### Calculated minimum optical phonon frequency, volume per atom and maximum zone-centre phonon frequency without LO shift for crystals that contain silver

The table below lists minimum optical phonon frequency, volume per atom and maximum zone-centre phonon frequency without LO shift for 9 crystals that contain silver, all calculated with SG4 in VASP.

```
crystal             min. optical phonon at Γ (cm⁻¹)  volume per atom (Å³)  max. phonon at Γ, no LO shift (cm⁻¹)
CoCuAgSn (Pmmm)                                  83                  14.5                                 220.5
AlAgO2 (R-3m)                                    96                  10.9                                 692.2
AgPt3 (Cu3Au type)                              127                  15.2                                 208.1
CuAgAuSn (Pmmm)                                  58                  16.8                                 168.5
Sc2GaAg (P4/mmm)                                 15                  19.0                                 243.0
GaAgHg2Te4 (I-42m)                               22                  32.1                                 194.8
CuAgPdSn (Pmmm)                                  68                  15.8                                 189.4
Zn2GaAgTe4 (I-42m)                               38                  28.8                                 207.1
AlAgTe2 (P-4m2)                                  36                  29.8                                 339.6
```

Of all the crystals listed, GaAgHg2Te4 has the largest volume per atom (32.1 Å³) and AlAgO2 the smallest (10.9 Å³). Sorting by volume per atom mostly sorts by minimum optical phonon frequency in reverse: crystals with a larger volume per atom generally show a lower minimum optical phonon frequency. AlAgTe2 goes against this: its volume per atom is larger than that of Sc2GaAg (29.8 Å³ against 19.0 Å³), yet its minimum optical phonon frequency is higher (36 cm⁻¹ against 15 cm⁻¹). If we split the table, the 3 crystals that contain tellurium come to 30.2 Å³ on average for volume per atom, and the remaining ones to 15.4 Å³.